Here you will find 10 cobalt-doped crystals with their substitution energy, distance to the site's neighbours and change in volume per atom, each value calculated using PET-OMat-S as implemented in UPET.

| crystal | crystal structure | defect | substitution energy (eV) | mean distance to neighbours (Å) | change in volume (%) |
|---|---|---|---|---|---|
| CuSn | NiAs type | Co-doped, cell of 32 atoms | -0.13 | 2.62 | -1.13 |
| NiPtSi2 | P4mm | Co-doped, cell of 32 atoms | 0.08 | 2.37 | -1.77 |
| Ir | fcc | Co-doped, cell of 27 atoms | 0.14 | 2.71 | -0.88 |
| NbAl5Ni2 | I4/mmm | Co-doped, cell of 32 atoms | 0.17 | 2.58 | -0.12 |
| ScNi2 | cubic Laves | Co-doped, cell of 24 atoms | 0.34 | 2.43 | -0.11 |
| Ni3Pt | Cu3Au type | Co-doped, cell of 32 atoms | 0.40 | 2.52 | -1.32 |
| VCu3Se4 | P-43m | Co-doped, cell of 32 atoms | 0.47 | 2.36 | -0.09 |
| TiPt3 | Cu3Au type | Co-doped, cell of 32 atoms | 0.54 | 2.73 | -0.98 |
| CuAu3 | P4/mmm | Co-doped, cell of 32 atoms | 0.84 | 2.77 | -0.04 |
| GaInN2 | P-4m2 | Co-doped, −2% biaxial strain in the (001) plane, cell of 32 atoms | 2.83 | 1.98 | -0.07 |

The highest substitution energy in the table belongs to Co-doped GaInN2, at 2.83 eV. At the other end, Co-doped CuSn has the lowest substitution energy, at -0.13 eV. There is a general tendency for a larger change in volume per atom to go with a higher substitution energy. Do not expect it to hold for every pair. A case that breaks the pattern is Co-doped Ir. Its change in volume per atom of -0.88 % is larger than the -1.32 % of Co-doped Ni3Pt, and yet its substitution energy, at 0.14 eV, is lower than the 0.40 eV of Co-doped Ni3Pt. Likewise, Co-doped ScNi2 has a larger change in volume per atom than Co-doped TiPt3 (-0.11 % and -0.98 %), while its substitution energy of 0.34 eV is lower than the 0.54 eV found for Co-doped TiPt3.

Only neutral defects are considered, and the energies assume atoms are exchanged with the pure elements.